Calculated minimum optical phonon frequency and lattice parameter a of crystals of space group R3m that contain sulfur

I run optB88-vdW calculations in CP2K for 7 crystals of space group R3m that contain sulfur, and the table shows the resulting minimum optical phonon frequency and lattice parameter a. No calculation goes into the mean atomic mass. The formula fixes it.

| crystal | min. optical phonon at Γ (cm⁻¹) | mean atomic mass (u) | a (Å) |
|---|---|---|---|
| WS2 | 286 | 83 | 3.1922 |
| MoS2 | 274 | 53 | 3.2102 |
| TaS2 | 222 | 82 | 3.3362 |
| ReSeS | 160 | 99 | 3.2326 |
| ReTeS | 112 | 115 | 3.3669 |
| AlTlSeS | 48 | 86 | 3.7136 |
| GeSb2Te2S2 | 40 | 91 | 4.1559 |

On the whole, the lattice parameter a falls as the minimum optical phonon frequency rises: where the minimum optical phonon frequency is higher, the lattice parameter a tends to be smaller. Compare TaS2 with ReSeS. The minimum optical phonon frequency is 222 cm⁻¹ for TaS2 and 160 cm⁻¹ for ReSeS. The lattice parameter a is 3.3362 Å and 3.2326 Å. So TaS2 has the higher minimum optical phonon frequency and yet the larger lattice parameter a. GeSb2Te2S2 has the lowest minimum optical phonon frequency, 40 cm⁻¹, and WS2 the highest, 286 cm⁻¹.